This exercise uses calculated data for 11 crystals that contain magnesium. The table gives band gap and effective electron mass, obtained with WC in SIESTA. The crystal structures were relaxed beforehand with r2SCAN. Note on the mass column: it comes from the formula alone, not from the calculations.

| crystal | band gap (eV) | mean atomic mass (u) | electron mass (mₑ) |
|---|---|---|---|
| Ba3MgNb2O9 (P-3m1) | 2.73 | 51 | 0.72 |
| MgScGaO4 (R3m) | 3.21 | 29 | 0.41 |
| Mg4PbSe2S3 (I4mm) | 1.00 | 56 | 0.37 |
| MgZn2CdSi2O8 (C2) | 2.61 | 32 | 0.34 |
| Mg4ZnO5 (C2/m) | 3.60 | 24 | 0.32 |
| MgSnO3 (R-3) | 2.69 | 38 | 0.28 |
| MgCdSn2O6 (R3) | 1.67 | 47 | 0.22 |
| Mg4TeSe3 (P3m1) | 1.68 | 58 | 0.19 |
| Mg5Te3Se2 (Cm) | 2.20 | 66 | 0.17 |
| MgZn2CdS4 (Amm2) | 1.93 | 49 | 0.17 |
| MgZn4Te5 (R3m) | 1.35 | 92 | 0.09 |

A tendency appears when we sort by the mean atomic mass. As the mean atomic mass becomes higher, the band gap mostly becomes smaller. An example against the trend is Mg5Te3Se2 compared with MgCdSn2O6. With 66 u against 47 u, Mg5Te3Se2 has the higher mean atomic mass. Its band gap, however, is larger: 2.20 eV against 1.67 eV. For Mg4ZnO5 the band gap is 3.60 eV, the largest value in the table. For Mg4PbSe2S3 it is 1.00 eV, the smallest value. These results do not show which crystals can actually be made. Some of the crystals are known only from calculations.